# A table of c-axis product of resistivity and mean free path, Debye temperature, Young's modulus and longitudinal speed of sound for crystals of space group P4/mmm

Here we look at 9 crystals of space group P4/mmm. Their c-axis product of resistivity and mean free path, Debye temperature, Young's modulus and longitudinal speed of sound, as listed below, are results of calculations with PBEsol, performed in the unnamed plane-wave code.

```
crystal   c-axis product of resistivity and mean free path (×10⁻¹⁶ Ω m²)  elastic Debye temperature (K)  Young's modulus (GPa)  longitudinal speed of sound (km/s)
NbWSi4                                                              55.3                         638.07                 399.79                                7.47
Al2CoRu                                                             10.5                         577.86                 295.33                                7.05
CoRuSi2                                                             23.3                         500.25                 239.60                                6.89
AlRu3Mo2                                                            12.0                         461.70                 302.78                                6.41
Ti2RuMo                                                              8.2                         429.41                 217.89                                6.20
TiGa                                                                12.2                         459.16                 191.01                                5.98
TaNbMo2                                                              6.7                         362.76                 239.97                                5.51
TaNbRu2                                                              7.3                         353.01                 237.05                                5.41
Ta2PtW                                                               9.0                         282.63                 233.19                                4.50
```

The table suggests a connection between Debye temperature and c-axis product of resistivity and mean free path. Crystals with a higher Debye temperature usually show a larger c-axis product of resistivity and mean free path as well. The tendency does not hold for every pair. Compare Al2CoRu and TiGa: Al2CoRu has the higher Debye temperature (577.86 K against 459.16 K), while its c-axis product of resistivity and mean free path is smaller (10.5 ×10⁻¹⁶ Ω m² against 12.2 ×10⁻¹⁶ Ω m²). Among these crystals, the c-axis product of resistivity and mean free path is largest for NbWSi4 and smallest for TaNbMo2, with values of 55.3 ×10⁻¹⁶ Ω m² and 6.7 ×10⁻¹⁶ Ω m² respectively.